## Shear modulus, bulk modulus and mean nearest-neighbour distance of crystals that contain germanium

Here we compare shear modulus, bulk modulus and mean nearest-neighbour distance for 6 crystals that contain germanium. The values come from calculations with r2SCAN+D3(BJ), run in VASP 6.6.1. The calculations do not give the mean atomic mass. It follows directly from the formula.

| crystal | structure | shear modulus (GPa) | mean atomic mass (u) | bulk modulus (GPa) | mean nearest-neighbour distance (Å) |
|---|---|---|---|---|---|
| GeBiTe3 | P-31m | 13 | 133 | 23.02 | 2.67 |
| InGeTe3 | P-31m | 15 | 114 | 26.07 | 2.63 |
| GaInGe2Te6 | P312 | 15 | 110 | 27.26 | 2.61 |
| GeS2 | P4_2/nmc | 15 | 46 | 34.02 | 2.24 |
| SiGe3S8 | I-42m | 21 | 42 | 34.78 | 2.19 |
| Si2GeC | I-42d | 109 | 35 | 140.29 | 2.04 |

GeBiTe3 has the largest mean nearest-neighbour distance in the table, at 2.67 Å. Si2GeC has the smallest mean nearest-neighbour distance, at 2.04 Å. Order the table by mean nearest-neighbour distance. It is then also ordered by mean atomic mass, for every crystal.